The table below lists the density of states near the Fermi level, volume per atom and density of 11 crystals that contain cobalt, which we calculate with PBE in GPAW 26.7.0.

```
crystal,DOS within 0.2 eV of the Fermi level (states/eV per atom),volume per atom (Å³),density (g/cm³)
Co2PtSi6 (Immm),0.3,14.0,6.336
Sr2CoH6 (Fm-3m),0.2,11.4,3.872
Co2Rh (CdI2 type),1.2,12.3,9.907
HfAl3Co4 (Im-3m),0.5,12.8,8.022
MnFeCoPt (Amm2),0.8,13.4,11.315
Li2HfCoP2 (P-4m2),0.3,16.4,5.292
HfGa5Co (P4/mmm),0.4,16.3,8.504
Co3W3Si2Ge (P-62m),1.0,13.1,12.118
CoNiCu4Sn2 (Amm2),0.6,13.9,9.123
CoNiCu2 (P3m1),0.9,11.5,8.858
CoRu (P4/mmm),1.4,12.2,10.887
```

Co3W3Si2Ge shows the highest density in the table, at 12.118 g/cm³, while Sr2CoH6 has the lowest, at 3.872 g/cm³. As a rule, where the density of states near the Fermi level is higher, the density is higher too. One departure is seen for Co2Rh, whose density of states near the Fermi level of 1.2 states/eV per atom is higher than the 0.8 states/eV per atom of MnFeCoPt, while its density of 9.907 g/cm³ is lower than the 11.315 g/cm³ of MnFeCoPt. Expect slightly too large volumes from PBE, and therefore slightly too low densities. The calculations do not establish that each crystal can be made, and a few of them exist only on paper.